The table below lists the Debye temperature and elastic constant C33 of 10 crystals that contain silver, calculated with PET-MAD-S 1.6 in UPET. Unlike the other columns, the mean atomic mass is taken from the formula rather than from any calculation.

| crystal | elastic Debye temperature (K) | C33 (GPa) | mean atomic mass (u) |
|---|---|---|---|
| ZrAg (P4/nmm) | 278.40 | 140.02 | 99.55 |
| AgIrRuMo (P3m1) | 319.97 | 338.48 | 124.28 |
| Ag2AuSb (P-3m1) | 113.79 | 118.46 | 133.62 |
| Al2CuAgS4 (I-4) | 323.27 | 93.37 | 44.20 |
| Ag3Au2 (R-3m) | 183.98 | 160.71 | 143.51 |
| Al3CuAg (P3m1) | 341.20 | 153.33 | 50.47 |
| SrAgN (P4_2/mmc) | 312.91 | 93.37 | 69.83 |
| NaScAg2P2 (P-62m) | 330.95 | 90.67 | 57.61 |
| NaAgICl (P4/mmm) | 183.83 | 46.98 | 73.30 |
| BaAgBi (P6_3/mmc) | 185.11 | 52.28 | 151.39 |

Of the crystals listed, Al3CuAg has the highest Debye temperature, at 341.20 K, while Ag2AuSb has the lowest, at 113.79 K. On the whole, the mean atomic mass runs against the Debye temperature: where the Debye temperature is higher, the mean atomic mass is usually lower. An exception is AgIrRuMo: its Debye temperature (319.97 K) is higher than that of NaAgICl (183.83 K), yet its mean atomic mass (124.28 u) is higher than that of NaAgICl (73.30 u). NaAgICl and BaAgBi have nearly the same Debye temperature (183.83 K and 185.11 K), but clearly different mean atomic masses (73.30 u and 151.39 u).